The table below lists the band gap, mean nearest-neighbour distance and density of 20 crystals of space group C2/m, which I calculated with rSCAN in VASP.

\begin{tabular}{lrrr}
\hline
crystal & band gap (eV) & mean nearest-neighbour distance (Å) & density (g/cm³) \\
\hline
Nb2As3 & 0.000 & 2.573 & 6.997 \\
LaSc6InN8 & 0.000 & 2.223 & 5.257 \\
TiNbN2 & 0.000 & 2.137 & 6.843 \\
Mg2Ge3 & 0.000 & 2.865 & 4.615 \\
Mo2As3 & 0.000 & 2.508 & 7.947 \\
In3Ag2Sn & 0.000 & 3.020 & 8.249 \\
Nb3CN2 & 0.000 & 2.203 & 7.928 \\
Ni3Ag2Sn2 & 0.000 & 2.561 & 8.776 \\
W2As3 & 0.000 & 2.513 & 11.334 \\
TiTaSi4 & 0.000 & 2.491 & 6.487 \\
Mg2C3 & 1.816 & 1.683 & 2.617 \\
GaInO3 & 2.100 & 1.970 & 6.693 \\
Li3AlGa2O6 & 2.663 & 1.879 & 4.902 \\
AlInO3 & 2.870 & 1.921 & 5.821 \\
ScInO3 & 3.538 & 2.053 & 5.455 \\
HfSi3O8 & 4.107 & 1.802 & 6.132 \\
Mg2SiGeO6 & 4.469 & 1.870 & 4.748 \\
Na2AlGaO4 & 4.715 & 2.042 & 4.398 \\
Si3GeO8 & 4.847 & 1.772 & 4.849 \\
MgTa2O6 & 4.929 & 1.882 & 7.230 \\
\hline
\end{tabular}

The smallest mean nearest-neighbour distance in this set is that of Mg2C3 (1.683 Å), and the largest is that of In3Ag2Sn (3.020 Å). The band gap and the mean nearest-neighbour distance mostly move in opposite directions in this table: a larger band gap usually goes with a smaller mean nearest-neighbour distance. For Na2AlGaO4 and Mg2C3, the trend is reversed: Na2AlGaO4 has the larger band gap of the two (4.715 eV and 1.816 eV), but the mean nearest-neighbour distance of Na2AlGaO4 (2.042 Å) is larger than that of Mg2C3 (1.683 Å).